For 10 point defects in crystals that contain sulfur, the table gives the maximum atomic spin moment and maximum gap near the Fermi level as calculated with r2SCAN+rVV10 using VASP 6.6.1. Before these calculations, the structures had been relaxed with r2SCAN.

```
crystal,crystal structure,defect,max. spin moment of an atom (μB),max. gap near the Fermi level (eV)
AlPS4,I-4,20% Ge,0.09,2.68
SiS2,I-42d,"Li-doped, cell of 24 atoms",0.32,1.38
Mg2CdSe2S,Cmc2_1,8.33% As,0.33,1.54
MgS,P6_3mc,"P-doped, cell of 48 atoms",0.33,2.79
Mg2SeS,R3m,"Mg vacancy (next to 1 S and 3 Se), cell of 31 atoms",0.38,2.36
Ga2TeS2,I4_1md,25% As,0.39,1.15
CuCSN,R3m,25% Co,1.78,1.50
RuGeS,Pmn2_1,12.5% Mn,3.12,0.27
Cr2CdS4,spinel,"Sb-doped, cell of 28 atoms",3.19,0.42
K2MnS2,Ibam,25% As,4.21,1.04
```

A larger maximum atomic spin moment mostly goes with a smaller maximum gap near the Fermi level. One exception is the Mg vacancy in Mg2SeS. It has a larger maximum atomic spin moment than Li-doped SiS2, 0.38 μB against 0.32 μB, but a larger maximum gap near the Fermi level, 2.36 eV against 1.38 eV. K2MnS2 with 25% As and RuGeS with 12.5% Mn form a further exception: K2MnS2 with 25% As has the larger maximum atomic spin moment (4.21 μB against 3.12 μB), yet its maximum gap near the Fermi level is larger than that of RuGeS with 12.5% Mn (1.04 eV against 0.27 eV). At 2.79 eV, the maximum gap near the Fermi level of P-doped MgS is the largest in the table. That of RuGeS with 12.5% Mn, at 0.27 eV, is the smallest. For the 3 crystals that contain magnesium, the mean maximum gap near the Fermi level comes to 2.23 eV. For the others it comes to 1.21 eV.